**Mean nearest-neighbour distance and surface energy of films that contain cobalt**

Below are 8 films that contain cobalt. The mean nearest-neighbour distance and surface energy shown for them are CHGNet 0.3.0 results from the chgnet package.

\begin{tabular}{lrrrr}
\hline
crystal & crystal structure & film & mean nearest-neighbour distance (Å) & surface energy (J/m²) \\
\hline
Al3Co(110) & P4/mmm & 9.7 Å & 2.525 & 0.90 \\
BaCo2As2(101) & I4/mmm & 11.1 Å & 2.495 & 0.59 \\
CoNi(001) & Fd-3m & 6.9 Å & 2.426 & 1.77 \\
AlCo(11-20) & WC type & 5.4 Å & 2.341 & 1.67 \\
Co2SiGe(100) & P2\_1 & 8.9 Å & 2.313 & 0.74 \\
CoSbS(100) & Pmn2\_1 & 5.4 Å & 2.231 & 0.65 \\
CoS2(001) & Pa-3 & 5.4 Å & 2.178 & 0.47 \\
CoPdO2(10-10) & R-3m & 6.6 Å & 1.903 & 0.91 \\
\hline
\end{tabular}

Now compare the mean nearest-neighbour distance with the surface energy. In this table there is no clear relation between them. Al3Co(110) has the largest mean nearest-neighbour distance here, 2.525 Å. CoPdO2(10-10) has the smallest, 1.903 Å.